## Selected crystals of space group P-3m1 that contain oxygen: calculated band gaps

This table contains calculated band gaps for 12 crystals of space group P-3m1 that contain oxygen. Method: PBE0@PBE. Code: GPAW 26.7.0. Structures: relaxed with r2SCAN prior to these calculations. The column of mean atomic mass is obtained directly from the composition.

| crystal | band gap (eV) | mean atomic mass (u) |
|---|---|---|
| LuYAl2O6 | 6.18 | 41 |
| La2SO2 | 5.15 | 68 |
| Lu2O3 | 6.46 | 80 |
| ZrHf2O6 | 6.25 | 60 |
| Ba3HfSn2O9 | 5.06 | 65 |
| Nb2Pb4O9 | 4.18 | 77 |
| Nb2SnO6 | 3.03 | 45 |
| Mg2ZnO3 | 5.61 | 27 |
| Hf2GeO6 | 4.39 | 58 |
| Y2O3 | 6.69 | 45 |
| Ba3Hf2SnO9 | 6.88 | 69 |
| La2YAl3O9 | 5.68 | 39 |

The band gap does not follow the mean atomic mass in any consistent way here. Ba3Hf2SnO9 has the largest band gap in the table, 6.88 eV. The smallest is that of Nb2SnO6, 3.03 eV.